## Results for crystals that contain tellurium: band gap, mean nearest-neighbour distance and density

For 8 crystals that contain tellurium, the band gap, mean nearest-neighbour distance and density were calculated with revPBE+D3(BJ), using VASP, and are collected in the table below.

```
crystal           band gap (eV)  mean nearest-neighbour distance (Å)  density (g/cm³)
ZnHgTeS (R3m)              0.00                                 2.45              6.6
Ga2TeSe (P-3m1)            0.39                                 2.51              5.4
Ga2TeSe (R3m)              0.24                                 2.51              5.4
ZnCdTeSe (R3m)             0.89                                 2.54              5.7
Al2TeSe (R3m)              0.91                                 2.54              4.1
Sb4Te5S (P-1)              0.00                                 2.96              6.5
Sb8Te10SeS (P-1)           0.00                                 2.97              6.6
InTe (rock salt)           0.00                                 3.08              6.9
```

Crystals with a larger band gap tend to have a lower density, though not without exception. The trend does not hold for ZnCdTeSe and Ga2TeSe (R3m). Although ZnCdTeSe has the larger band gap, 0.89 eV compared with 0.24 eV, its density of 5.7 g/cm³ is higher than that of Ga2TeSe (R3m), 5.4 g/cm³. If we take only the 3 crystals that contain sulfur, the mean band gap is 0.00 eV. The crystals outside this group give a mean of 0.49 eV.

The band gaps here come from revPBE+D3(BJ), which usually gives values below the measured ones.